Density, shortest interatomic distance and volume per atom of crystals that contain manganese

What the table holds is the density, shortest interatomic distance and volume per atom of 10 crystals that contain manganese, and every value comes from a PBEsol calculation run in the unnamed code.

| crystal | structure | density (g/cm³) | shortest distance (Å) | volume per atom (Å³) |
|---|---|---|---|---|
| Mn3Ir | P6_3/mmc | 13.15 | 2.402 | 11.28 |
| Mn2Ge | P6_3/mmc | 8.33 | 2.373 | 12.13 |
| MnNiGe | P6_3/mmc | 8.61 | 2.315 | 11.98 |
| LaMnO3 | C2/c | 6.97 | 1.957 | 11.53 |
| BaMnO3 | cubic perovskite | 6.83 | 1.940 | 11.69 |
| Mn3N2 | P-3m1 | 7.27 | 1.874 | 8.81 |
| Rb2MnF5 | P4/mmm | 3.52 | 1.858 | 18.93 |
| Mn3GeN | Pm-3m | 8.14 | 1.858 | 10.26 |
| MnCuO2 | C2/m | 5.35 | 1.807 | 11.67 |
| MnB | Pnma | 6.76 | 1.797 | 8.07 |

Most of the time, the crystal with the larger shortest interatomic distance is also the one with the higher density. Not every pair fits. With 1.940 Å, BaMnO3 has a larger shortest interatomic distance than Mn3GeN (1.858 Å), and still its density of 6.83 g/cm³ is lower than that of Mn3GeN, 8.14 g/cm³. Nothing in the table has a density above that of Mn3Ir, 13.15 g/cm³, or below that of Rb2MnF5, 3.52 g/cm³.